# Crystals that contain oxygen, computed Fermi velocity, band gap and volume per atom

Calculations with PBE+D3(BJ) in VASP 6.6.1 gave Fermi velocity, band gap and volume per atom for 6 crystals that contain oxygen. The results are listed below.

\begin{tabular}{lrrrr}
\hline
crystal & structure & mean Fermi velocity (×10⁵ m/s) & band gap (eV) & volume per atom (Å³) \\
\hline
HgBiO2 & R-3m & 3.3 & 0.0 & 19.644 \\
AlAuSeO & Pmm2 & 5.6 & 0.0 & 17.189 \\
VAuO2 & R-3m & 3.1 & 0.0 & 13.313 \\
CuO & P4\_2/mmc & 2.9 & 0.0 & 10.947 \\
AlCuO2 & P4/mmm & 1.8 & 0.0 & 10.493 \\
WO2 & fluorite & 2.0 & 0.0 & 9.943 \\
\hline
\end{tabular}

HgBiO2 has the largest volume per atom in the table, 19.644 Å³. The smallest volume per atom belongs to WO2, with 9.943 Å³. Sorted by volume per atom, the crystals show a mostly rising Fermi velocity. A crystal with a larger volume per atom usually has a higher Fermi velocity. HgBiO2 does not follow this. Its volume per atom is larger than that of AlAuSeO, 19.644 Å³ against 17.189 Å³. Yet its Fermi velocity is lower: 3.3 ×10⁵ m/s against 5.6 ×10⁵ m/s.